Computed with PBEsol (VASP 6.6.1): density of states near the Fermi level, change in volume per atom and distance to the site's neighbours for 9 point defects in crystals that contain silver.

| crystal | crystal structure | defect | DOS within 0.4 eV of the Fermi level (states/eV per atom) | change in volume (%) | mean distance to neighbours (Å) |
|---|---|---|---|---|---|
| AgO | P4_2/mmc | 25% N | 0.41 | -2.177 | 2.0670 |
| LiAg3 | I4/mmm | 4.17% Ni | 0.31 | -1.568 | 2.7556 |
| InAg3 | Cu3Au type | Zn-doped, cell of 32 atoms | 0.30 | -1.123 | 2.8674 |
| Ag3Hg | Cu3Au type | Ga-doped, cell of 32 atoms | 0.27 | -0.748 | 2.8683 |
| Ag | R-3m | 8.33% Au | 0.28 | 0.124 | 2.8687 |
| Li3Ag3Sn2 | Pmmm | 8.33% Zn | 0.31 | -0.319 | 2.8765 |
| TiAg | P4/nmm | 6.25% Hf | 0.56 | 0.939 | 2.8878 |
| In2Ag9Sn | P-3m1 | 25% Hg | 0.29 | -0.111 | 2.9337 |
| Zr3Ag | P4/mmm | 4.17% Sc, −1% biaxial strain in the (001) plane | 1.24 | 0.125 | 3.0718 |

The largest distance to the site's neighbours belongs to Zr3Ag with 4.17% Sc (3.0718 Å) and the smallest to AgO with 25% N (2.0670 Å). A larger distance to the site's neighbours usually goes with a larger change in volume per atom.

An exception: Li3Ag3Sn2 with 8.33% Zn has a larger distance to the site's neighbours than Ag with 8.33% Au (2.8765 Å, 2.8687 Å), and still its change in volume per atom is smaller (-0.319 %, 0.124 %). Similar distance to the site's neighbours does not mean similar change in volume per atom: Li3Ag3Sn2 with 8.33% Zn and TiAg with 6.25% Hf have 2.8765 Å and 2.8878 Å, but -0.319 % and 0.939 %.